## Maximum gap near the Fermi level and maximum atomic spin moment of point defects in crystals that contain aluminium

The following table gathers 18 point defects in crystals that contain aluminium, together with their maximum gap near the Fermi level and maximum atomic spin moment as calculated at the PBEsol level in VASP.

```
crystal	crystal structure	defect	max. gap near the Fermi level (eV)	max. spin moment of an atom (μB)
AlBP2	–	Si-doped, sheet, cell of 32 atoms	1.35	0.1
YAl4GaN6	Cm	N interstitial, cell of 37 atoms	1.02	0.4
YAl2InN4	P-42m	12.5% C	0.66	0.4
LaAlO3	Cmcm	Mg-doped, cell of 30 atoms	4.23	0.1
AlCuO2	R-3m	Cu-on-Al antisite, +0.8% biaxial strain in the (0001) plane, cell of 28 atoms	1.68	0.7
ScAlO3	R3c	25% Pb	2.42	0.2
Al2AsP	R3m	As vacancy, +1.2% biaxial strain in the (0001) plane, cell of 51 atoms	1.10	0.1
LiAlO2	R-3m	Al vacancy, cell of 27 atoms	6.22	0.3
Li3Al2GaO6	C2/m	Hg-doped, cell of 36 atoms	2.87	0.2
ScAlN2	P3m1	N interstitial, cell of 37 atoms	1.45	0.3
YAlO3	R32	Ca-doped, cell of 40 atoms	4.13	0.1
GaAlN2	R3m	Cd-doped, cell of 28 atoms	2.18	0.2
Li2AlGaO4	C222_1	12.5% Ti	3.85	0.6
Al2GaN3	Cmc2_1	Al vacancy (site 1 of 2), cell of 47 atoms	2.47	0.4
Al3InO6	Cm	5.56% N	2.54	0.4
Al2O3	R-3c	Er-doped, cell of 40 atoms	3.33	2.9
AlGaO3	P2_1	5.56% N	2.42	0.5
Al5GaN6	P31m	C-doped, cell of 36 atoms	3.20	0.3
```

The maximum gap near the Fermi level ranges from 0.66 eV for YAl2InN4 with 12.5% C up to 6.22 eV for the Al vacancy in LiAlO2. For this set of crystals, the maximum atomic spin moment neither rises nor falls in any recognisable way with the maximum gap near the Fermi level. The 3 crystals that contain lithium have a mean maximum gap near the Fermi level of 4.31 eV, while the others average 2.28 eV.